The density and mean nearest-neighbour distance given here for 9 crystals of space group I4/mmm that contain tellurium were obtained by calculation, with LDA as the method and CP2K as the code. While the other values are calculated, the mean atomic mass is simply obtained from the chemical formula.

```
crystal        density (g/cm³)  mean nearest-neighbour distance (Å)  mean atomic mass (u)
Ti2Te2C                    5.6                                2.347                    73
Ge3Te2S                    6.0                                2.739                    84
Sn3Te2S                    6.3                                2.935                   107
Zn3Te2S                    6.5                                2.549                    81
Sn4PbTe4Se                 7.1                                3.057                   127
Sn4Pb4TeSe3S4              7.2                                2.926                   112
Sn4Pb4Te3SeS4              7.3                                2.975                   118
Zr2Pb3Te7                  7.3                                2.897                   141
Cd5Te4Se                   7.4                                2.885                   115
```

Looking at the mean nearest-neighbour distance column, Sn4PbTe4Se stands at the top with 3.057 Å, whereas Ti2Te2C, at 2.347 Å, has the smallest mean nearest-neighbour distance of the table. In general, a larger mean nearest-neighbour distance goes along with a higher mean atomic mass in these crystals, with some exceptions. One exception is Sn3Te2S compared with Zr2Pb3Te7. Although the mean nearest-neighbour distance of Sn3Te2S is larger, at 2.935 Å against 2.897 Å, its mean atomic mass of 107 u is lower than the 141 u of Zr2Pb3Te7. As is usual for LDA, the volumes are slightly smaller than measured ones, and the densities accordingly slightly too high.